## Crystals that contain hafnium: mean nearest-neighbour distance, density of states near the Fermi level and density

Below are 11 crystals that contain hafnium. Their mean nearest-neighbour distance, density of states near the Fermi level and density come from calculations with PBE in the unnamed code. The mean atomic mass is fixed by the formula. The calculations do not change it.

```
crystal,structure,mean nearest-neighbour distance (Å),mean atomic mass (u),DOS within 0.2 eV of the Fermi level (states/eV per atom),density (g/cm³)
Hf4CN2,I-4m2,2.247,107.7,0.58,13.03
HfWSi2,Pmc2_1,2.546,104.6,0.60,11.06
Hf2CN,C2/m,2.294,95.7,0.23,13.00
HfTi2,C2/m,2.923,91.4,1.10,7.93
HfTi3,P4/mmm,2.924,80.5,1.79,7.15
HfTiN,Cmmm,2.142,80.1,0.46,9.52
HfTa2Nb2N5,I4mm,2.204,79.6,0.36,11.98
HfNbN2,C2/m,2.231,74.9,0.34,11.05
HfNb3Si4,Pmm2,2.628,71.2,0.48,7.22
MgHfCu2S4,P-3m1,2.235,57.3,0.48,4.50
BaHfTi2O6,R32,2.040,50.8,0.37,6.74
```

Crystals with a higher density of states near the Fermi level mostly have a larger mean nearest-neighbour distance as well. This is a trend, not a strict rule. HfTiN does not fit the trend when compared with Hf2CN. It has the higher density of states near the Fermi level of the two (0.46 states/eV per atom and 0.23 states/eV per atom). However, its mean nearest-neighbour distance is smaller (2.142 Å and 2.294 Å). The highest density of states near the Fermi level belongs to HfTi3, with 1.79 states/eV per atom. The lowest density of states near the Fermi level belongs to Hf2CN, with 0.23 states/eV per atom. The mean density of states near the Fermi level is 0.93 states/eV per atom for the 4 crystals that contain titanium. It is 0.44 states/eV per atom for the other crystals. With PBE, volumes usually come out slightly too large. As a result, densities are slightly too low.